Each row of the table belongs to one of 12 crystals of space group P4/mmm and gives Fermi velocity, density of states near the Fermi level, maximum zone-centre phonon frequency without LO shift and mean nearest-neighbour distance, calculated with PBEsol in Quantum ESPRESSO 7.5.

```
crystal,mean Fermi velocity (×10⁵ m/s),DOS within 0.2 eV of the Fermi level (states/eV per atom),"max. phonon at Γ, no LO shift (cm⁻¹)",mean nearest-neighbour distance (Å)
TiVCN,4.966,0.501,656.77,2.067
HfVN2,4.294,0.723,577.27,2.164
MgNbC2,4.672,0.479,591.88,2.214
AlNi,7.085,0.409,304.27,2.479
NbGaCo2,3.951,0.701,260.05,2.500
Al2NiPt,7.566,0.382,384.70,2.535
CuMo,5.797,0.682,259.70,2.560
TaCu2Ir,3.516,0.916,218.58,2.626
CuAg,9.957,0.288,213.45,2.688
ZnNiAu2,5.204,0.287,207.46,2.708
Cd2Rh,7.481,0.357,228.05,2.709
CaLa,3.195,1.564,151.07,3.628
```

- A tendency is clear: where the density of states near the Fermi level is higher, the Fermi velocity is mostly lower.
- Compare Al2NiPt with ZnNiAu2: Al2NiPt has the higher density of states near the Fermi level, 0.382 states/eV per atom against 0.287 states/eV per atom, and still its Fermi velocity (7.566 ×10⁵ m/s) is higher than that of ZnNiAu2 (5.204 ×10⁵ m/s).
- In CuMo versus MgNbC2 the tendency breaks down too. Although CuMo has the higher density of states near the Fermi level, at 0.682 states/eV per atom against 0.479 states/eV per atom, the Fermi velocity of CuMo (5.797 ×10⁵ m/s) is higher than that of MgNbC2 (4.672 ×10⁵ m/s).
- Of the crystals in the table, CuAg has the highest Fermi velocity, 9.957 ×10⁵ m/s, and CaLa the lowest Fermi velocity, 3.195 ×10⁵ m/s.